This table holds calculated bulk modulus and volume per atom for 12 crystals of the Cu3Au type. The method was r2SCAN+rVV10, run in the unnamed code. The mean atomic mass was worked out from the formula. The calculations did not produce it.

| crystal | bulk modulus (GPa) | mean atomic mass (u) | volume per atom (Å³) |
|---|---|---|---|
| NbIr3 | 348.30 | 167.39 | 14.70 |
| Mg3Al | 48.51 | 24.97 | 20.59 |
| TaIr3 | 360.61 | 189.40 | 14.69 |
| AuPd3 | 189.04 | 129.06 | 15.31 |
| FeIr3 | 320.56 | 158.13 | 13.70 |
| TmMg3 | 26.17 | 60.46 | 25.56 |
| HfIr3 | 310.06 | 188.79 | 15.17 |
| LuMg3 | 44.31 | 61.97 | 24.03 |
| FeCo3 | 207.87 | 58.16 | 10.95 |
| Ag3Au | 126.25 | 130.15 | 16.95 |
| AgAu3 | 153.75 | 174.69 | 17.09 |
| Au3Pd | 172.96 | 174.33 | 16.55 |

The volume per atom ranges from 10.95 Å³ for FeCo3 to 25.56 Å³ for TmMg3. The bulk modulus tends to fall as the volume per atom rises. It is mostly lower where the volume per atom is larger. Check NbIr3 and FeCo3 for yourself. NbIr3 has the larger volume per atom (14.70 Å³, against 10.95 Å³ for FeCo3), yet its bulk modulus (348.30 GPa) is higher than that of FeCo3 (207.87 GPa). Of the crystals listed, 3 contain magnesium. Their volume per atom averages 23.39 Å³, against 15.01 Å³ for the others.